The volume per atom and Fermi velocity of crystals that contain nickel

This table covers 13 crystals that contain nickel. For each, the volume per atom and Fermi velocity were computed with PBEsol. GPAW 26.7.0 was used.

```
crystal  structure  volume per atom (Å³)  mean Fermi velocity (×10⁵ m/s)
NiRhRu2       P3m1                  12.8                             3.4
Fe2CoNi       Pmmm                  10.9                             2.8
CoNiPt2       P3m1                  13.1                             3.2
NiBi     rock salt                  19.2                             8.6
CoNiS2       P-3m1                  12.4                             3.1
Fe2NiPt     P4/mmm                  12.2                             4.2
Co2NiAg       Pmm2                  12.1                             2.4
In2NiSn    Heusler                  20.6                             6.0
Ni2AsP       P-6m2                  13.0                             5.6
NiTe2    CdI2 type                  21.6                             6.1
Ni2Rh    CdI2 type                  11.8                             2.8
NiCu          Pmmn                  10.9                             2.3
NiW2        I4/mmm                  14.1                             2.1
```

The volume per atom and the Fermi velocity tend to rise together. A larger volume per atom is mostly found with a higher Fermi velocity. NiW2 is an exception. Its volume per atom is larger than that of Fe2NiPt (14.1 Å³ against 12.2 Å³). Yet its Fermi velocity, 2.1 ×10⁵ m/s, is lower than that of Fe2NiPt, 4.2 ×10⁵ m/s.